### Data memo: maximum atomic spin moment and gap between filled and empty levels of point defects in crystals that contain tantalum

The table lists the maximum atomic spin moment and gap between filled and empty levels of 11 point defects in crystals that contain tantalum, calculated with PBE in CP2K 2026.2. Structures: relaxed in advance with r2SCAN, not with the method used for these values.

```
crystal      crystal structure                               defect  max. spin moment of an atom (μB)  gap between filled and empty levels (eV)
ScTaSi2O8                I-4m2           Sb-doped, cell of 36 atoms                               0.6                                      0.24
Li2TaNbO6                   R3  Li-on-Ta antisite, cell of 40 atoms                               1.1                                      0.00
LiTaO3                     R3c         Ta vacancy, cell of 39 atoms                               1.1                                      0.00
Ta2O5                     C2/m                                 5% N                               0.8                                      0.48
TaPO5                     C2/c           Sn-doped, cell of 28 atoms                               0.8                                      0.86
TaCu3Se4                 P-43m         Ta vacancy, cell of 31 atoms                               0.2                                      0.00
Ta3VO10                   Amm2           Mo-doped, cell of 42 atoms                               0.9                                      0.35
YTaO4                     P2/c          Y vacancy, cell of 23 atoms                               0.6                                      0.40
TaNbO5                      P1           Ti-doped, cell of 42 atoms                               0.1                                      0.00
TaNb3Al4O16               Immm           Ge-doped, cell of 24 atoms                               0.5                                      0.00
TaInO4                    P2/c         In vacancy, cell of 23 atoms                               0.7                                      0.38
```

In this table, the gap between filled and empty levels and the maximum atomic spin moment show no clear relation. For the 3 crystals that contain niobium, the mean gap between filled and empty levels is 0.00 eV, compared with 0.34 eV for the others.